### Band gaps across a set of crystals that contain zinc

We take 8 crystals that contain zinc and compare their band gaps, calculated with r2SCAN+rVV10 using VASP. We used structures already relaxed with r2SCAN and did not relax them again. The mean atomic mass column comes from the formula alone, not from the calculations.

```
crystal  structure  mean atomic mass (u)  band gap (eV)
ZnSiAs2      I-42d                 60.83           1.38
CsZnBi      P4/nmm                135.76           0.00
ZnAgRe2     P4/mmm                136.42           0.00
MgZnO2       Fd-3m                 30.42           3.42
ZnReN2    P6_3/mmc                 69.90           0.00
MgZn4S5        R3m                 44.61           2.78
ZnGeAs2      I-42d                 71.96           0.58
ZnCuTeS        R3m                 72.15           0.00
```

A higher mean atomic mass usually comes with a smaller band gap here, with some exceptions. ZnGeAs2 breaks this: its mean atomic mass is higher than that of ZnReN2, 71.96 u against 69.90 u, yet its band gap is larger, 0.58 eV against 0.00 eV.